## Table: band gap and ionisation energy of films with (010) faces that contain oxygen

We ran LDA calculations in SIESTA 5.4.2 for 7 films with (010) faces that contain oxygen. The table gives the resulting band gap and ionisation energy for each of them. Before these calculations, all structures were relaxed with PBE.

| crystal | crystal structure | film | band gap (eV) | ionisation energy (eV) |
|---|---|---|---|---|
| Cs3ClO(010) | Pnma | 9.0 Å | 1.515 | 2.11 |
| Y2O3(010) | Pbcn | 8.7 Å | 2.658 | 5.45 |
| ZrO2(010) | P2_1/c | 10.5 Å | 2.416 | 3.82 |
| ZrTiPb2O6(010) | Amm2 | 4.0 Å | 1.443 | 5.03 |
| ZrHfO4(010) | P2_1/m | 7.2 Å | 3.478 | 6.19 |
| Ta2O5(010) | Pmmn | 6.6 Å | 1.735 | 5.80 |
| Li2TaNbO6(010) | Amm2 | 10.0 Å | 2.790 | 7.75 |

The ionisation energy is highest for Li2TaNbO6(010) (7.75 eV) and lowest for Cs3ClO(010) (2.11 eV). On the whole, a higher ionisation energy tends to come with a larger band gap. This does not hold for ZrTiPb2O6(010) and Cs3ClO(010). The ionisation energy of ZrTiPb2O6(010) is higher (5.03 eV against 2.11 eV), but its band gap of 1.443 eV is smaller than the 1.515 eV of Cs3ClO(010).